SevenNet 0.13.0 calculations at the SevenNet-0 level provide the longitudinal speed of sound, elastic constant C33 and bulk modulus listed here for 13 crystals that contain hafnium.

| crystal | longitudinal speed of sound (km/s) | C33 (GPa) | bulk modulus (GPa) |
|---|---|---|---|
| Na2Hf3Cl8 (R-3m) | 3.591 | 50 | 39.6 |
| BaHfO2 (R3m) | 3.898 | 117 | 78.8 |
| Zr3Hf4Al (P-6m2) | 3.482 | 106 | 99.1 |
| Hf2FeNiO6 (R3) | 4.530 | 153 | 124.8 |
| Hf2CoCu (P4/mmm) | 3.694 | 164 | 139.5 |
| HfCdN2 (P3m1) | 4.685 | 239 | 145.8 |
| BaSr2Hf3O9 (P-3m1) | 6.183 | 276 | 165.5 |
| HfCrC2 (R-3m) | 5.782 | 343 | 191.3 |
| Hf2Ti2VN5 (R3m) | 6.333 | 354 | 256.6 |
| Hf5CN4 (R-3m) | 5.493 | 373 | 267.4 |
| ZrHfTiN3 (P3m1) | 6.813 | 348 | 269.8 |
| Hf2MoN3 (P-3m1) | 5.109 | 360 | 270.2 |
| ZrHf2NbN4 (P4/mmm) | 6.235 | 499 | 287.4 |

As a rule, a higher elastic constant C33 goes with a higher bulk modulus in this table, though not in every case. Against the tendency, BaHfO2 has a higher elastic constant C33 than Zr3Hf4Al (117 GPa against 106 GPa) and still a bulk modulus that is lower, 78.8 GPa against 99.1 GPa. Of all entries, ZrHf2NbN4 has the highest bulk modulus, at 287.4 GPa, and Na2Hf3Cl8 the lowest, at 39.6 GPa.

As with all such calculations, the results say nothing about whether every crystal here can be made, and some are only on paper.